Listed here are the bulk modulus and elastic constant C11 of 11 crystals that contain scandium. All values were obtained from PBEsol calculations run in the unnamed code.

```
crystal,structure,bulk modulus (GPa),C11 (GPa)
Cs2ScInBr6,Fm-3m,18.41,41.8
Sc3GaAs4,P3m1,61.48,84.4
Sc2AlGa,P4/mmm,81.46,169.1
ScIn5N6,P3m1,137.85,218.6
LaSc2N3,P-3m1,170.12,289.8
ScGaO3,R-3c,156.43,310.3
Sr2ScRuO6,Fm-3m,162.95,320.1
ScAlIn2O6,R3,183.81,324.2
Ba2ScTaO6,P4/mmm,159.23,333.2
ScGaN2,R-3m,218.10,430.7
ScTiN2,R-3m,256.20,504.8
```

The highest bulk modulus in the table is found for ScTiN2 (256.20 GPa), and the lowest bulk modulus for Cs2ScInBr6 (18.41 GPa). Where a crystal has a higher bulk modulus than another, its elastic constant C11 is in most cases higher as well.

An exception is found for LaSc2N3 and Ba2ScTaO6: LaSc2N3 has the higher bulk modulus of the two (170.12 GPa against 159.23 GPa), yet its elastic constant C11 is lower (289.8 GPa against 333.2 GPa). When only the 4 crystals that contain nitrogen are considered, the mean bulk modulus is 195.57 GPa. The rest average 117.68 GPa.